This table gathers volume per atom, formation energy and density for 13 crystals of space group P6_3/mmc. All of them came from SevenNet-l3i5 calculations run in SevenNet 0.13.0.

| crystal | volume per atom (Å³) | formation energy (eV/atom) | density (g/cm³) |
|---|---|---|---|
| Ni3P | 10.5 | -0.2982 | 8.214 |
| CoRu2 | 13.1 | -0.0619 | 11.022 |
| Na2Te | 29.2 | -0.8838 | 3.295 |
| CaRuO3 | 12.3 | -1.6720 | 5.124 |
| Mg2GaInO5 | 12.2 | -2.1565 | 4.752 |
| NaBC | 9.6 | -0.0608 | 2.632 |
| Ni3As | 11.6 | -0.1585 | 9.011 |
| LuGaO3 | 12.1 | -2.7804 | 8.010 |
| Ni3Sb | 12.9 | -0.1653 | 9.580 |
| AlPt2 | 15.1 | -0.8236 | 15.329 |
| Zn2Ga2O5 | 11.4 | -1.6293 | 5.677 |
| Al5Cu2 | 15.0 | -0.1055 | 4.148 |
| CdNi2Si | 14.0 | -0.2928 | 7.645 |

There was no obvious pattern connecting the formation energy to the density in this set. Down the group, the formation energy followed no single direction, as the series Ni3P -0.2982 eV/atom, Ni3As -0.1585 eV/atom, Ni3Sb -0.1653 eV/atom shows.